The calculations used PBE as implemented in Quantum ESPRESSO. They were carried out for 17 films that contain titanium. The table gives the resulting net spin moment per atom and mean nearest-neighbour distance.

```
crystal,crystal structure,film,net moment per atom (μB),mean nearest-neighbour distance (Å)
TiCo(110),CsCl type,6.3 Å,0.034,2.4989
Ti5Al3Si2(110),–,"10 Å, Si at the surface",0.013,2.7538
ZrTiCu2(110),P4/mmm,8.9 Å,0.071,2.5786
TiNb3C2(10-10),–,"11 Å, Ti at the surface",0.137,2.1509
TiVO4(100),I-4m2,3.8 Å,0.146,1.8176
Ti3Se2O4(001),–,"9 Å, Se at the surface",0.089,1.9727
TiAu3(100),I4/mmm,6.4 Å,0.003,2.7914
Ti2In5(111),–,"8 Å, Ti at the surface",0.583,2.9842
TiTaO4(010),Cmmm,3.4 Å,0.167,1.9691
TiIn(11-20),WC type,9.3 Å,0.041,2.8097
Ti4Ag(10-10),–,"13 Å, Ag at the surface",0.209,2.8420
Ti2Al3Co(010),–,"12 Å, Co at the surface",0.038,2.6381
Ti3Nb3S2O10(100),–,"10 Å, S at the surface",0.106,2.0210
TiNbN2(11-20),P-6m2,5.9 Å,0.099,2.0317
TiCrN2(110),P4/mmm,6.3 Å,0.724,2.0632
TiRuO4(010),Cmmm,13.3 Å,0.224,1.9218
Ti9In2Sn(0001),–,"7 Å, In at the surface",0.543,2.8774
```

The mean nearest-neighbour distances and the net spin moments per atom of these crystals appear unrelated. TiNbN2(11-20) and TiCrN2(110) have nearly the same mean nearest-neighbour distance, 2.0317 Å and 2.0632 Å. Their net spin moments per atom differ clearly, 0.099 μB against 0.724 μB.